**Crystals that contain arsenic: mean nearest-neighbour distance, formation energy and band gap**

This table covers 16 crystals that contain arsenic. Its columns give the mean nearest-neighbour distance, formation energy and band gap. The numbers come from r2SCAN calculations run in VASP. The mean atomic mass was not computed by the program. It is simply worked out from the formula.

```
crystal	mean nearest-neighbour distance (Å)	mean atomic mass (u)	formation energy (eV/atom)	band gap (eV)
Y4As2Te3 (P-43m)	2.93	98.7	-1.067	0.264
Cs5Cd2As3 (I4/mmm)	3.38	111.4	-0.286	0.000
Al3BAs2P2 (Pm)	2.22	37.9	-0.432	0.963
Ga3In2As5 (R3m)	2.50	81.3	-0.400	0.186
Mg4PbAs2P2 (P4/mmm)	2.62	57.4	-0.341	0.000
Cs3As2I9 (P-3m1)	3.10	120.8	-1.085	1.543
Al4Ga2AsP5 (Cm)	2.37	39.8	-0.653	1.783
GaInSbAs (Pm)	2.59	95.3	-0.274	0.000
In2BAsP2 (I-4m2)	2.35	62.9	-0.011	0.240
Ga4As3P (R3m)	2.42	66.8	-0.466	1.179
B4AsP3 (Amm2)	1.97	26.4	-0.383	1.315
BAs (zinc blende)	2.07	42.9	-0.107	1.377
Hf2As2S (P-3m1)	2.61	107.8	-0.945	0.663
Al2Ga2AsN3 (Cm)	1.99	38.8	-0.680	0.000
Ga3In2SbAs4 (Cm)	2.51	86.0	-0.369	0.288
GaIn3Sb2As2 (Cm)	2.61	100.9	-0.302	0.000
```

Let us start with the mean nearest-neighbour distance. Cs5Cd2As3 has the largest mean nearest-neighbour distance in the table, at 3.38 Å. B4AsP3 has the smallest, at 1.97 Å. Now compare the mean atomic mass with the mean nearest-neighbour distance. Crystals with a higher mean atomic mass mostly have a larger mean nearest-neighbour distance as well. This is a tendency, not a strict rule. Here is one exception. The mean atomic mass of Ga3In2SbAs4 is 86.0 u, and that of Mg4PbAs2P2 is 57.4 u. So Ga3In2SbAs4 has the higher mean atomic mass. But the mean nearest-neighbour distance of Ga3In2SbAs4 is smaller: 2.51 Å, compared with 2.62 Å for Mg4PbAs2P2. The same kind of exception appears with Hf2As2S and Y4As2Te3. With 107.8 u, Hf2As2S has the higher mean atomic mass of the two, since Y4As2Te3 has 98.7 u. Its mean nearest-neighbour distance, however, is smaller. It is 2.61 Å for Hf2As2S and 2.93 Å for Y4As2Te3.